**Computed elastic constant C44 and longitudinal speed of sound for crystals that contain oxygen**

The table covers 13 crystals that contain oxygen. Their elastic constant C44 and longitudinal speed of sound were obtained from calculations with HSE06 in the unnamed plane-wave code.

```
crystal	C44 (GPa)	longitudinal speed of sound (km/s)
CeO2 (fluorite)	56.0	6.621
BaGeO3 (cubic perovskite)	166.1	6.906
Cd2BiSbO6 (R3)	32.7	4.711
CaGeO3 (cubic perovskite)	149.1	8.666
CdBiO3 (R3)	30.5	4.389
SrGeO3 (cubic perovskite)	162.2	7.718
SrTiO3 (R3m)	45.1	6.793
LiTaO3 (cubic perovskite)	76.3	7.585
TaAgO3 (cubic perovskite)	73.1	6.378
BaSiO3 (cubic perovskite)	230.9	7.771
NaTaO3 (cubic perovskite)	87.7	7.481
BaTiO3 (cubic perovskite)	137.8	7.519
KTaO3 (cubic perovskite)	109.5	7.495
```

- Crystals with a higher longitudinal speed of sound tend to have a higher elastic constant C44 as well.
- LiTaO3 and BaGeO3 do not follow this: LiTaO3 has the higher longitudinal speed of sound (7.585 km/s against 6.906 km/s), but its elastic constant C44 is lower (76.3 GPa against 166.1 GPa).
- A further exception: SrTiO3 has the higher longitudinal speed of sound (6.793 km/s against 6.378 km/s for TaAgO3), yet its elastic constant C44 is lower (45.1 GPa against 73.1 GPa).
- In the table, CdBiO3 has the lowest elastic constant C44, 30.5 GPa, and BaSiO3 the highest, 230.9 GPa.
- The longitudinal speed of sound of BaGeO3 (6.906 km/s) is close to that of SrTiO3 (6.793 km/s). Their elastic constants C44, 166.1 GPa and 45.1 GPa, are not.